This entry holds the mean nearest-neighbour distance and density of 14 crystals that contain arsenic, as calculated with PBE in CP2K. The mean atomic mass needs no calculation, since it follows from the formula of each crystal.

| crystal | mean atomic mass (u) | mean nearest-neighbour distance (Å) | density (g/cm³) |
|---|---|---|---|
| Tl3AsSe3 (R3m) | 132 | 2.763 | 6.92 |
| Re3As2S3 (P-62m) | 101 | 2.436 | 10.21 |
| Ga4Sb3As (R3m) | 90 | 2.619 | 5.20 |
| Ta3NbAs4P4 (Cm) | 88 | 2.539 | 8.50 |
| Al2Ga3Sb4As (Cm) | 83 | 2.622 | 4.74 |
| Al2GaSb2As (P3m1) | 74 | 2.592 | 4.36 |
| AlGaInAs3 (Imm2) | 73 | 2.529 | 4.70 |
| LaAl2As2 (P-3m1) | 69 | 2.653 | 4.91 |
| VInAsN (P3m1) | 64 | 2.269 | 5.66 |
| AlCuGeAs2 (Pmmm) | 63 | 2.593 | 5.06 |
| CoNiAsP (P3m1) | 56 | 2.351 | 6.97 |
| Ga8AsP7 (F-43m) | 53 | 2.397 | 4.12 |
| Lu2VAsO8 (I-4m2) | 50 | 1.816 | 6.36 |
| AlGaAsN (Pm) | 46 | 2.110 | 4.63 |

The largest mean nearest-neighbour distance in the table belongs to Tl3AsSe3 (2.763 Å), the smallest to Lu2VAsO8 (1.816 Å). There is a tendency for mean atomic mass and mean nearest-neighbour distance to go up together, with some exceptions. The tendency does not hold for Re3As2S3 and LaAl2As2. Although Re3As2S3 has the higher mean atomic mass, 101 u compared with 69 u, its mean nearest-neighbour distance of 2.436 Å is smaller than the 2.653 Å of LaAl2As2.